We calculated the density, band gap, density of states near the Fermi level and mean nearest-neighbour distance for 11 crystals of space group P3m1, using MS2 in VASP 6.6.1, and collected the results in the table that follows.

```
crystal     density (g/cm³)  band gap (eV)  DOS within 0.2 eV of the Fermi level (states/eV per atom)  mean nearest-neighbour distance (Å)
HfTaVN3               12.24            0.0                                                       0.56                                2.154
Al5NiCuPt2             7.40            0.0                                                       0.51                                2.456
Ti2WCN2                9.00            0.0                                                       0.43                                2.118
Ti2MoCN2               6.52            0.0                                                       0.43                                2.106
GaBSbAs                5.95            0.0                                                       0.41                                2.249
HfTaNbN3              12.51            0.0                                                       0.40                                2.199
HfTaWN3               15.29            0.0                                                       0.38                                2.183
Ti2NbCN2               6.28            0.0                                                       0.37                                2.133
TiNbWC3                9.51            0.0                                                       0.36                                2.180
ZrNbWC3                9.86            0.0                                                       0.34                                2.228
HfNbWC3               12.19            0.0                                                       0.34                                2.219
```

Sorting by density of states near the Fermi level leaves the densities scattered, so for this set there is no clear link between them.